# Debye temperature and Young's modulus across a set of crystals of three elements

These 17 crystals of three elements are listed with their Debye temperature and Young's modulus, which we calculated with r2SCAN in VASP.

| crystal | structure | elastic Debye temperature (K) | Young's modulus (GPa) |
|---|---|---|---|
| Cs4SeS | R-3m | 111 | 14.4 |
| Cs2PtI6 | Fm-3m | 99 | 14.7 |
| CsPbCl3 | cubic perovskite | 162 | 27.8 |
| Sn2Te3Se | R-3m | 146 | 30.7 |
| YCdPd | half-Heusler | 192 | 53.1 |
| Mn3BeSe4 | P-43m | 269 | 61.5 |
| Pb4Te3Se | Pm-3m | 189 | 67.8 |
| CsCaF3 | cubic perovskite | 345 | 79.1 |
| GaIn2P3 | P3m1 | 339 | 100.7 |
| Ga6As5N | P31m | 375 | 130.6 |
| Nb6SiPb | Pm-3 | 335 | 168.2 |
| CaMoO3 | cubic perovskite | 548 | 191.8 |
| ZrSeO | P4/nmm | 460 | 204.8 |
| Sc3InN | Pm-3m | 532 | 209.8 |
| Al4Rh3Ru | Im-3m | 555 | 322.1 |
| SnSiO4 | Cmmm | 753 | 357.0 |
| B4AsP3 | P-43m | 957 | 369.1 |

The highest Debye temperature belongs to B4AsP3, at 957 K, and the lowest Debye temperature to Cs2PtI6, at 99 K. Crystals with a higher Debye temperature tend to have a higher Young's modulus as well, though not in every case. The trend fails for CsCaF3 and Nb6SiPb. CsCaF3 leads in Debye temperature, 345 K to 335 K, and yet its Young's modulus of 79.1 GPa is lower than the 168.2 GPa of Nb6SiPb. The 3 crystals that contain oxygen have a mean Debye temperature of 587 K. For the others it is 329 K.